### Calculated mean nearest-neighbour distance and surface energy of films with (11-20) faces

Below are the mean nearest-neighbour distance and surface energy of 14 films with (11-20) faces. None of these numbers comes from experiment. They were all calculated in UPET 0.3.1 at the PET-MAD-S 1.6 level.

| crystal | crystal structure | film | mean nearest-neighbour distance (Å) | surface energy (J/m²) |
|---|---|---|---|---|
| Al3GaAs3P(11-20) | R3m | 6.0 Å | 2.398 | 0.87 |
| In2PN(11-20) | P3m1 | 9.7 Å | 2.219 | 0.49 |
| In5SbAs3P(11-20) | R3m | 4.3 Å | 2.590 | 0.47 |
| TiTa3C3(11-20) | R3m | 7.7 Å | 2.076 | 3.71 |
| Al4SbAsP2(11-20) | R3m | 10.1 Å | 2.408 | 0.74 |
| NbVN2(11-20) | P-6m2 | 5.7 Å | 1.999 | 3.16 |
| TaCu(11-20) | WC type | 7.0 Å | 2.553 | 2.00 |
| Si3Ge2C(11-20) | P3m1 | 3.6 Å | 2.115 | 0.64 |
| GaInSb2(11-20) | P3m1 | 9.1 Å | 2.688 | 0.42 |
| SiC2(11-20) | P-3m1 | 8.7 Å | 1.597 | 1.80 |
| TiMoN2(11-20) | P-6m2 | 4.3 Å | 1.960 | 2.42 |
| Al2GaAs2P(11-20) | P3m1 | 5.9 Å | 2.386 | 0.89 |
| Cd3Hg2Se2S3(11-20) | R3m | 4.3 Å | 2.493 | 0.28 |
| K4BeAsP(11-20) | R3m | 5.7 Å | 2.620 | 0.27 |

- Which crystal has the largest mean nearest-neighbour distance? It is GaInSb2(11-20), at 2.688 Å. The smallest belongs to SiC2(11-20), at 1.597 Å.
- A rough rule holds in this set. A higher surface energy tends to come with a smaller mean nearest-neighbour distance. Treat it as a tendency only.
- Not every pair follows the trend. For TaCu(11-20) the surface energy is 2.00 J/m² and the mean nearest-neighbour distance is 2.553 Å. For In2PN(11-20) they are 0.49 J/m² and 2.219 Å. So TaCu(11-20) has the higher surface energy, but its mean nearest-neighbour distance is larger.
- Another exception is TiTa3C3(11-20) compared with SiC2(11-20). The surface energy of TiTa3C3(11-20) is higher (3.71 J/m² vs. 1.80 J/m²). Its mean nearest-neighbour distance, however, is larger (2.076 Å vs. 1.597 Å).